# A table of mean nearest-neighbour distance and density for crystals that contain silicon

We calculated the mean nearest-neighbour distance and density of 11 crystals that contain silicon with revPBE, using SIESTA, and collected the results in the table.

| crystal | mean nearest-neighbour distance (Å) | density (g/cm³) |
|---|---|---|
| PtSi (Pnma) | 2.4579 | 11.871 |
| Y2Re4SiGeC2 (Amm2) | 2.2245 | 10.707 |
| Ni2AuPtSi4 (Pm) | 2.3955 | 8.837 |
| NiPdSiGe (Pmn2_1) | 2.4127 | 7.461 |
| TaCr3Si4 (R3) | 2.3717 | 6.997 |
| Nb2SiN (P4/mmm) | 2.4107 | 6.639 |
| MoSi2 (P6_222) | 2.5757 | 6.168 |
| RuSi2 (fluorite) | 2.4798 | 5.560 |
| SiGe3 (P-4m2) | 2.4851 | 4.257 |
| Si5Ge5SnC (Cm) | 2.2933 | 4.080 |
| Si3N4 (P6_3/m) | 1.7546 | 3.083 |

The mean nearest-neighbour distance ranges from 1.7546 Å for Si3N4 up to 2.5757 Å for MoSi2. Sorting by density does not sort the crystals by mean nearest-neighbour distance in any clear way, so the two seem unrelated in this table.